## Ionisation energy and band gap computed for a set of sheets that contain tungsten

The table lists the ionisation energy and band gap of 6 sheets that contain tungsten, calculated with PBE in PySCF 2.15.1. The geometries used here come from an earlier relaxation with PBE+D3(BJ).

\begin{tabular}{lrrr}
\hline
crystal & form & ionisation energy (eV) & band gap (eV) \\
\hline
WMoS4 & single layer & 5.82 & 1.807 \\
WMoSe4 & single layer & 5.19 & 1.547 \\
Au2WS4 & 2 layers & 4.96 & 0.920 \\
WS2 & 5 layers & 4.93 & 1.027 \\
WSe2 & 2 layers & 4.86 & 1.294 \\
WSeS & 4 layers & 4.36 & 0.862 \\
\hline
\end{tabular}

Most crystals with a larger band gap also show a higher ionisation energy. An exception appears when WSe2 is compared with Au2WS4. With a band gap of 1.294 eV against 0.920 eV, WSe2 has the larger band gap, while its ionisation energy (4.86 eV) is lower than that of Au2WS4 (4.96 eV). Crystals that contain selenium, 3 in number, have a mean ionisation energy of 4.80 eV, while the rest average 5.24 eV. The values of ionisation energy span from 5.82 eV for WMoS4 down to 4.36 eV for WSeS.